Volume per atom, maximum zone-centre phonon frequency without LO shift and minimum optical phonon frequency for crystals that contain indium: calculated values

Here we have 8 crystals that contain indium. Their volume per atom, maximum zone-centre phonon frequency without LO shift and minimum optical phonon frequency were computed with PBE, using VASP 6.6.1.

<table>
<tr><th>crystal</th><th>volume per atom (Å³)</th><th>max. phonon at Γ, no LO shift (cm⁻¹)</th><th>min. optical phonon at Γ (cm⁻¹)</th></tr>
<tr><td>Sc3InC (Pm-3m)</td><td>18.922</td><td>433.4</td><td>136.6</td></tr>
<tr><td>In5As4P (R3m)</td><td>28.980</td><td>296.1</td><td>31.2</td></tr>
<tr><td>MgIn (WC type)</td><td>24.319</td><td>218.0</td><td>104.4</td></tr>
<tr><td>AlGaIn2Sb4 (Cm)</td><td>33.264</td><td>293.6</td><td>34.8</td></tr>
<tr><td>Sc3InN4 (P-43m)</td><td>14.980</td><td>601.9</td><td>157.2</td></tr>
<tr><td>ZnInNiSb (P3m1)</td><td>19.803</td><td>212.5</td><td>109.0</td></tr>
<tr><td>ScInAsN (P3m1)</td><td>20.878</td><td>453.1</td><td>83.0</td></tr>
<tr><td>Sc2Al2InN5 (C2/m)</td><td>10.652</td><td>650.5</td><td>134.2</td></tr>
</table>

For the volume per atom, the extremes are AlGaIn2Sb4 (33.264 Å³) and Sc2Al2InN5 (10.652 Å³). If you compare crystals two at a time, the one with the larger volume per atom mostly has the lower minimum optical phonon frequency. The tendency does not hold for Sc3InC and Sc2Al2InN5. The volume per atom is 18.922 Å³ for Sc3InC and 10.652 Å³ for Sc2Al2InN5, while the minimum optical phonon frequency is 136.6 cm⁻¹ and 134.2 cm⁻¹ respectively, so the minimum optical phonon frequency of Sc3InC is higher. Taking the 4 crystals that contain scandium on their own gives a mean volume per atom of 16.358 Å³, against 26.591 Å³ for the others.